Results for crystals of four elements: transverse speed of sound and bulk modulus

Calculated with PET-OMat-S in UPET, the transverse speed of sound and bulk modulus of 16 crystals of four elements are collected in the table below.

| crystal | structure | transverse speed of sound (km/s) | bulk modulus (GPa) |
|---|---|---|---|
| Hf2Nb3C2N3 | C2/m | 3.7 | 260.2 |
| HfTi2VN4 | P2/m | 4.3 | 259.4 |
| Mn3Fe6SiGe2 | Immm | 3.6 | 254.2 |
| TiTa4NbC4 | C2/m | 3.3 | 244.7 |
| TiIr2WO8 | Immm | 3.2 | 238.6 |
| TiTaCoRu | P4mm | 2.6 | 201.0 |
| YSc3InN5 | Cmcm | 4.7 | 175.6 |
| HfTa3Al2C2 | P3m1 | 3.1 | 172.8 |
| Y6ScAlN8 | C2/m | 4.4 | 161.5 |
| HfNi2PtSi4 | Pm | 2.2 | 150.1 |
| MnCoCu5Pd | Pmm2 | 2.4 | 138.6 |
| ZnWPb2O6 | Fm-3m | 2.1 | 136.6 |
| Ti2TaVSi4 | Pmm2 | 2.5 | 129.7 |
| LaCoNiGe2 | P4/mmm | 2.3 | 102.7 |
| Na2Cu2WO6 | C2/m | 2.7 | 65.1 |
| LiNdMgHg | F-43m | 1.2 | 39.0 |

The table shows a tendency for a higher bulk modulus to go along with a higher transverse speed of sound. Compared with Na2Cu2WO6, HfNi2PtSi4 has the higher bulk modulus (150.1 GPa against 65.1 GPa), yet its transverse speed of sound, at 2.2 km/s against 2.7 km/s, is lower. With 260.2 GPa, Hf2Nb3C2N3 has the highest bulk modulus listed, while LiNdMgHg has the lowest at 39.0 GPa. Averaged over the 3 crystals that contain carbon, the bulk modulus is 225.9 GPa. For the rest it is 157.9 GPa.